Below are 14 crystals of space group R-3m with their transverse speed of sound, elastic constant C33 and density, as calculated using MACE 0.3.16 with MACE-MPA-0. The column for mean atomic mass follows from each formula and is not an output of the calculations. These results say nothing about whether each crystal can be made. Several of the candidates exist only on paper.

```
crystal     transverse speed of sound (km/s)  C33 (GPa)  mean atomic mass (u)  density (g/cm³)
YAlN2                                    4.2     419.00                  36.0            5.206
MgMn2GaNi4                               2.5     270.38                  54.8            7.178
LaYSb2                                   2.3      83.16                 117.8            6.012
InAuS2                                   1.6     215.23                  94.0            6.292
SrMgS2                                   3.2     108.99                  44.0            3.241
Mg2Ga3InO8                               3.7     287.76                  35.8            5.225
Li4AlAgAu2                               1.4     112.53                  69.6            7.619
CoPtSi4                                  2.5     246.71                  61.1            6.936
Eu2ZnAl3                                 2.8     110.53                  75.0            5.746
LaZrN2                                   4.0     356.44                  64.5            7.285
SrAg4P2                                  1.7      90.76                  83.0            6.836
Mn2CdFe4Sn                               2.2     238.28                  70.5            8.441
MgZr4O8                                  3.0     149.16                  39.8            4.694
Sc4InN5                                  5.0     337.33                  36.5            5.129
```

Mean atomic mass and elastic constant C33 tend to move in opposite directions here, with some exceptions. One exception: Mn2CdFe4Sn has the higher mean atomic mass (70.5 u against 44.0 u for SrMgS2), yet its elastic constant C33 (238.28 GPa) is higher than that of SrMgS2 (108.99 GPa).